### Aluminium vacancies in crystals that contain platinum and their density of states near the Fermi level and defect formation energy

The table contains 6 aluminium vacancies in crystals that contain platinum. For each crystal it shows the density of states near the Fermi level and defect formation energy, calculated with PBEsol in GPAW.

| crystal | crystal structure | defect | DOS within 0.4 eV of the Fermi level (states/eV per atom) | defect formation energy (eV) |
|---|---|---|---|---|
| Al3Pt2 | P-3m1 | Al vacancy (6-fold site), cell of 29 atoms | 0.23 | 2.40 |
| Al4CuPt | I422 | Al vacancy, cell of 23 atoms | 0.38 | 1.61 |
| Al8Cu2PtRu | C222 | Al vacancy (next to 11 Al, 2 Cu, 1 Pt and 1 Ru), cell of 35 atoms | 0.41 | 1.69 |
| Al6Pt6W | Cm | Al vacancy (site 4 of 4), cell of 25 atoms | 0.41 | 2.44 |
| Al2Pt | antifluorite | Al vacancy, cell of 23 atoms | 0.42 | 1.31 |
| AlPt3 | I4/mcm | Al vacancy, cell of 31 atoms | 0.67 | 1.24 |

When the crystals are compared by defect formation energy, those with a higher defect formation energy mostly have a lower density of states near the Fermi level. The Al vacancy in Al6Pt6W and the Al vacancy in Al4CuPt do not follow this tendency. The Al vacancy in Al6Pt6W has the higher defect formation energy (2.44 eV against 1.61 eV), but its density of states near the Fermi level is higher (0.41 states/eV per atom against 0.38 states/eV per atom).

Of all crystals in the table, the Al vacancy in AlPt3 has the highest density of states near the Fermi level and the Al vacancy in Al3Pt2 the lowest. Compare the Al vacancy in Al3Pt2 and the Al vacancy in Al6Pt6W. Their defect formation energies are close, 2.40 eV against 2.44 eV. Their densities of states near the Fermi level are not: 0.23 states/eV per atom against 0.41 states/eV per atom.

Defect energies in this section are for neutral defects, with atoms exchanged with the pure elements.